The mean nearest-neighbour distance and density shown here for 12 crystals that contain tantalum come from PBE+D3(BJ) calculations run in the unnamed code. No calculation is involved in the mean atomic mass, which is taken from the formula.

```json
[
  {"crystal": "Ta2Mo2TeSe7", "structure": "P3m1", "mean nearest-neighbour distance (Å)": 2.58, "mean atomic mass (u)": 102.8, "density (g/cm³)": 8.10},
  {"crystal": "TaWTeS3", "structure": "P3m1", "mean nearest-neighbour distance (Å)": 2.49, "mean atomic mass (u)": 98.1, "density (g/cm³)": 8.32},
  {"crystal": "TaW3Se4S4", "structure": "P3m1", "mean nearest-neighbour distance (Å)": 2.48, "mean atomic mass (u)": 98.0, "density (g/cm³)": 8.60},
  {"crystal": "TaSeS", "structure": "P2/m", "mean nearest-neighbour distance (Å)": 2.51, "mean atomic mass (u)": 97.3, "density (g/cm³)": 7.95},
  {"crystal": "TaAsCl", "structure": "R3m", "mean nearest-neighbour distance (Å)": 2.58, "mean atomic mass (u)": 97.1, "density (g/cm³)": 8.35},
  {"crystal": "ScTaSb2Cl2", "structure": "P2/m", "mean nearest-neighbour distance (Å)": 2.63, "mean atomic mass (u)": 90.1, "density (g/cm³)": 6.51},
  {"crystal": "TaNbWSe2S4", "structure": "Cm", "mean nearest-neighbour distance (Å)": 2.46, "mean atomic mass (u)": 82.7, "density (g/cm³)": 7.22},
  {"crystal": "Ta4MoS10", "structure": "Cm", "mean nearest-neighbour distance (Å)": 2.44, "mean atomic mass (u)": 76.0, "density (g/cm³)": 6.86},
  {"crystal": "TaNb5Se3O9", "structure": "P31m", "mean nearest-neighbour distance (Å)": 2.15, "mean atomic mass (u)": 57.0, "density (g/cm³)": 6.69},
  {"crystal": "LiTa2O5", "structure": "Pmmn", "mean nearest-neighbour distance (Å)": 1.96, "mean atomic mass (u)": 56.1, "density (g/cm³)": 7.63},
  {"crystal": "TaSbF8", "structure": "P2/m", "mean nearest-neighbour distance (Å)": 1.96, "mean atomic mass (u)": 45.5, "density (g/cm³)": 4.86},
  {"crystal": "TaSbH8", "structure": "Pmmm", "mean nearest-neighbour distance (Å)": 1.69, "mean atomic mass (u)": 31.1, "density (g/cm³)": 5.73}
]
```

As a rule, a higher mean atomic mass goes with a higher density in this table, though not in every case. One exception is ScTaSb2Cl2: its mean atomic mass is higher than that of LiTa2O5 (90.1 u against 56.1 u), yet its density is lower (6.51 g/cm³ against 7.63 g/cm³). More room per atom explains why ScTaSb2Cl2 is less dense than LiTa2O5 even with heavier atoms. Its volume per atom is 22.982 Å³, compared with 12.204 Å³ for LiTa2O5, and density is mean atomic mass divided by volume per atom. The comparison of Ta2Mo2TeSe7 with TaW3Se4S4 gives one more exception. Here Ta2Mo2TeSe7 shows the higher mean atomic mass, 102.8 u against 98.0 u, whereas its density of 8.10 g/cm³ is lower than the value of 8.60 g/cm³ for TaW3Se4S4. The lower density of Ta2Mo2TeSe7 compared with TaW3Se4S4, despite its heavier atoms, follows from its larger volume per atom: 21.085 Å³ for Ta2Mo2TeSe7 and 18.939 Å³ for TaW3Se4S4. Density being mean atomic mass over volume per atom, the extra room outweighs the extra mass. Averaged over the 3 crystals that contain antimony, the density is 5.70 g/cm³. For the rest it is 7.75 g/cm³. With 8.60 g/cm³, TaW3Se4S4 has the highest density listed, while TaSbF8 has the lowest at 4.86 g/cm³.